## Point defects in crystals that contain aluminium: outward shift of the neighbours and maximum shift of a host atom

Calculations with r2SCAN, performed in VASP 6.6.1, provide the outward shift of the neighbours and maximum shift of a host atom of 17 point defects in crystals that contain aluminium, which are shown in the table.

| crystal | crystal structure | defect | mean outward shift of neighbours (Å) | max. shift of a host atom (Å) |
|---|---|---|---|---|
| InAlSb2 | P-4m2 | Sb-on-Al antisite, cell of 32 atoms | 0.27 | 0.27 |
| AlGa2InO6 | R3 | Al vacancy, cell of 39 atoms | 0.21 | 0.30 |
| Al2InB5N8 | I-4m2 | In-on-Al antisite, cell of 32 atoms | 0.17 | 0.18 |
| Sc5Al3N8 | C2/m | Al vacancy (site 2 of 2), cell of 31 atoms | 0.15 | 0.16 |
| GaAlP2 | R3m | Al-on-P antisite (next to 3 Ga and 1 P), cell of 28 atoms | 0.14 | 0.16 |
| Al2GaAs3 | P3m1 | As-on-Al antisite (site 2 of 2), cell of 24 atoms | 0.14 | 0.18 |
| Al2SiO5 | P-1 | Al vacancy (site 4 of 4), cell of 31 atoms | 0.14 | 0.20 |
| InAlN2 | P3m1 | N vacancy (next to 3 Al and 1 In), cell of 35 atoms | 0.09 | 0.34 |
| Al5GaAs2P4 | Cm | Ga-on-As antisite (next to 2 Al and 2 Ga), cell of 36 atoms | 0.03 | 0.14 |
| Al8Cu3Ru | C222 | Al vacancy (next to 11 Al and 4 Cu), cell of 35 atoms | −0.01 | 0.12 |
| TiNbAl6 | C2/m | Al vacancy (next to 8 Al, 1 Nb and 3 Ti), cell of 23 atoms | −0.03 | 0.10 |
| Al4Bi2O9 | Pbam | O vacancy (site 3 of 4), cell of 29 atoms | −0.04 | 0.42 |
| Al12Sb2AsP9 | Cm | P vacancy (site 4 of 6), cell of 23 atoms | −0.07 | 0.51 |
| AlIn2P3 | P3m1 | P vacancy (next to 3 Al and 1 In), cell of 23 atoms | −0.09 | 0.73 |
| ZrAl2 | P6_3/mmc | Al vacancy (site 1 of 2), cell of 35 atoms | −0.15 | 0.24 |
| Al3GaSb2As2 | Pm | Al vacancy (site 3 of 3), cell of 31 atoms | −0.15 | 0.19 |
| Al3Ga5As8 | P3m1 | Ga vacancy (site 4 of 5), cell of 47 atoms | −0.17 | 0.20 |

The values of maximum shift of a host atom span the interval between the Al vacancy in TiNbAl6, at 0.10 Å, and the P vacancy in AlIn2P3, at 0.73 Å. The outward shift of the neighbours does not follow the maximum shift of a host atom in any evident way here. The 4 crystals that contain phosphorus have a mean maximum shift of a host atom of 0.39 Å, compared with 0.22 Å for the others.